Crystals that contain lanthanum: volume per atom, density of states near the Fermi level and density

This table contains 7 crystals that contain lanthanum with their volume per atom, density of states near the Fermi level and density, calculated with PBEsol in Quantum ESPRESSO. The mean atomic mass is not a calculated result. It follows from the chemical formula.

```
crystal,mean atomic mass (u),volume per atom (Å³),DOS within 0.2 eV of the Fermi level (states/eV per atom),density (g/cm³)
La2ZrNiO6 (P4/mmm),52,12.71,0.18,6.8
LaAl2Ni (Cmmm),63,19.82,0.78,5.3
LaAl3Pd2 (P6/mmm),72,18.20,0.46,6.6
LaCo2Ge2 (I4/mmm),80,16.49,0.83,8.1
LaRuSi (P4/nmm),89,20.78,0.72,7.1
SrLa (R-3m),113,41.05,1.69,4.6
BaLaAg4 (F-43m),118,23.31,0.84,8.4
```

Volume per atom ranges from 12.71 Å³ for La2ZrNiO6 to 41.05 Å³ for SrLa. A higher mean atomic mass mostly goes with a larger volume per atom. LaCo2Ge2 and LaAl2Ni do not follow this tendency. The mean atomic mass of LaCo2Ge2 is higher (80 u vs. 63 u), yet its volume per atom is smaller than that of LaAl2Ni (16.49 Å³ vs. 19.82 Å³).